For 6 crystals of space group P2/m that contain phosphorus, the table gives the lattice parameter c, mean nearest-neighbour distance and formation energy as calculated with SevenNet-l3i5 using SevenNet.

```
crystal        c (Å)  mean nearest-neighbour distance (Å)  formation energy (eV/atom)
Ti6P5C        8.6108                                2.348                     −1.1304
Ta6P5C        8.8174                                2.370                     −0.6749
Nb6P5C        8.8767                                2.375                     −0.7652
TaAsP         8.5650                                2.535                     −0.5426
Rb2Cd8AsP5   12.7223                                2.740                     −0.2125
Rb2Cd8As3P3  12.7405                                2.764                     −0.2229
```

Crystals with a larger mean nearest-neighbour distance tend to have a larger lattice parameter c, though not in every case. TaAsP runs against this: its mean nearest-neighbour distance is larger than that of Ta6P5C (2.535 Å against 2.370 Å), yet its lattice parameter c is smaller (8.5650 Å against 8.8174 Å).